Mean nearest-neighbour distance and density in a set of crystals that contain tantalum

The mean nearest-neighbour distance and density shown below were not measured but calculated, with PBEsol in VASP, for 9 crystals that contain tantalum. One column needs no calculation at all: the mean atomic mass comes straight from the formula of each crystal.

```
crystal,mean atomic mass (u),mean nearest-neighbour distance (Å),density (g/cm³)
ScTaIn2 (Cmmm),113.89,3.0116,9.487
CaTa2Pb2 (P4/nmm),163.28,2.9374,11.082
Ta2Mo2CN3 (P3m1),75.98,2.1838,12.170
Ta2VW3C6 (Cm),86.37,2.1778,13.719
ScTaPb2O6 (Fm-3m),73.63,2.1642,9.226
Ba3Ta2ZnO9 (P-3m1),65.55,2.1592,8.029
TaNbB2 (Amm2),73.87,2.1357,10.989
SrTaNO2 (Pmc2_1),62.91,2.0893,7.961
TaInC2 (P6_3mc),79.95,2.0525,8.810
```

There is a clear trend between the mean nearest-neighbour distance and the mean atomic mass. On the whole, the crystals with a larger mean nearest-neighbour distance also show a higher mean atomic mass. An exception can be found in ScTaPb2O6 and TaInC2. With 2.1642 Å, ScTaPb2O6 has a larger mean nearest-neighbour distance than TaInC2 with 2.0525 Å, yet its mean atomic mass (73.63 u) is lower than the mean atomic mass of TaInC2 (79.95 u). Of all the crystals listed, ScTaIn2 has the largest mean nearest-neighbour distance (3.0116 Å) and TaInC2 the smallest (2.0525 Å).